Reading a table of maximum atomic spin moment and gap between filled and empty levels for point defects in crystals that contain silicon

We calculated the maximum atomic spin moment and gap between filled and empty levels of 9 point defects in crystals that contain silicon with PBE+D3(BJ), running the calculations in CP2K. The table gathers the results. The structures used here were relaxed beforehand with PBE, another method.

| crystal | crystal structure | defect | max. spin moment of an atom (μB) | gap between filled and empty levels (eV) |
|---|---|---|---|---|
| K2CdSiSe4 | I-4 | Bi-doped, cell of 32 atoms | 0.86 | 0.700 |
| Si5GeN8 | I-4 | C-doped, cell of 28 atoms | 0.81 | 1.091 |
| SiGeO4 | C222_1 | F interstitial, cell of 25 atoms | 0.59 | 0.477 |
| SiC | wurtzite | C vacancy, cell of 35 atoms | 0.51 | 0.000 |
| Si2GeN4 | P2_1/m | S-doped, cell of 28 atoms | 0.36 | 0.079 |
| SiGe5N8 | Pm | N vacancy (site 1 of 8), cell of 27 atoms | 0.32 | 0.035 |
| Si2GeO6 | C2 | 12.5% Al | 0.23 | 0.025 |
| Si3Ge3N8 | C2 | B-doped, cell of 28 atoms | 0.12 | 0.000 |
| Si3N4 | I-43d | Al-doped, cell of 28 atoms | 0.10 | 0.000 |

In this table, maximum atomic spin moment and gap between filled and empty levels tend to move in the same direction, with a larger maximum atomic spin moment in most cases pairing with a larger gap between filled and empty levels. Not every pair follows this rule. The C vacancy in SiC has a larger maximum atomic spin moment than the N vacancy in SiGe5N8 (0.51 μB against 0.32 μB), yet its gap between filled and empty levels is smaller: 0.000 eV against 0.035 eV.